This table gives longitudinal speed of sound and estimated Vickers hardness for 12 crystals that contain indium. They were computed in UPET at the PET-OMat-S level. Some of these crystals exist only on paper. Calculations like these do not show whether they can be made.

\begin{tabular}{lrrr}
\hline
crystal & structure & longitudinal speed of sound (km/s) & estimated Vickers hardness (GPa) \\
\hline
AlIn3N4 & Pm & 6.02 & 9.92 \\
Al3Ga2In3PN7 & Cm & 6.46 & 9.76 \\
InN & zinc blende & 5.40 & 8.35 \\
GaInB6Sb8 & Amm2 & 4.81 & 7.03 \\
Ga3InAs2N2 & Pm & 4.91 & 6.09 \\
AlGaIn2P4 & Pmm2 & 5.47 & 5.66 \\
AlIn4P5 & R3m & 5.03 & 5.05 \\
Ga2InSbP2 & I-4m2 & 4.62 & 5.03 \\
In3As2P & I-4m2 & 4.16 & 4.17 \\
Al2Ga2InSb5 & R3m & 3.94 & 3.71 \\
AlGa2In2Sb5 & I-4m2 & 3.73 & 3.38 \\
AlIn3Sb3As & R3m & 3.74 & 3.29 \\
\hline
\end{tabular}

Crystals with a higher estimated Vickers hardness mostly have a higher longitudinal speed of sound as well. The tendency does not hold for GaInB6Sb8 and AlGaIn2P4. Although the estimated Vickers hardness of GaInB6Sb8, 7.03 GPa, is higher than that of AlGaIn2P4, 5.66 GPa, its longitudinal speed of sound of 4.81 km/s is lower than the 5.47 km/s of AlGaIn2P4. Al3Ga2In3PN7 has the highest longitudinal speed of sound, 6.46 km/s, while AlGa2In2Sb5 has the lowest, 3.73 km/s.